## Results for crystals that contain gallium: minimum direct gaps

Listed below are 14 crystals that contain gallium together with their minimum direct gaps. These values were obtained from LDA calculations in GPAW with local orbitals. All crystal structures had been relaxed with r2SCAN+D3(BJ) before the present calculations were made. The values of mean atomic mass were taken from the formulas and are not outputs of the calculations. It should be kept in mind that these calculations do not show whether every crystal listed can be made. Some are known only on paper.

```
crystal      structure  mean atomic mass (u)  minimum direct gap (eV)
Ga3InTe4          P3m1                104.30                     0.26
Ga3SbTe4Se2         Pm                 99.93                     0.58
Ga3In5Se8         P3m1                 88.44                     0.20
Ga2TeSe         P6_3mc                 86.50                     0.39
GaIn3Se3S           Cm                 85.39                     0.37
Ga4TeSe3          P2/m                 80.43                     0.52
Ga4TeSe3          P3m1                 80.43                     0.41
Ga3InSe4          P3m1                 79.98                     0.46
GaIn3Se2S2          Pm                 79.53                     0.44
GaSe             P-6m2                 74.35                     0.74
GaSe            P6_3mc                 74.35                     0.72
Ga3In5S8          P3m1                 64.98                     0.68
Ga2SeS              Cm                 62.62                     1.56
Ga3InS4           P3m1                 56.53                     1.10
```

In general, crystals with a higher mean atomic mass have a smaller minimum direct gap, although the relation is not strict. The tendency is not followed by Ga3SbTe4Se2 and Ga4TeSe3 (P3m1). Here Ga3SbTe4Se2 has the higher mean atomic mass, 99.93 u compared with 80.43 u, while its minimum direct gap of 0.58 eV is larger than the value of 0.41 eV for Ga4TeSe3 (P3m1). The comparison of Ga4TeSe3 (P2/m) with GaIn3Se2S2 also runs counter to the tendency, since Ga4TeSe3 (P2/m) has a higher mean atomic mass than GaIn3Se2S2, 80.43 u against 79.53 u, but its minimum direct gap of 0.52 eV is larger than the 0.44 eV found for GaIn3Se2S2. The largest minimum direct gap in the table belongs to Ga2SeS (1.56 eV). The smallest belongs to Ga3In5Se8 (0.20 eV).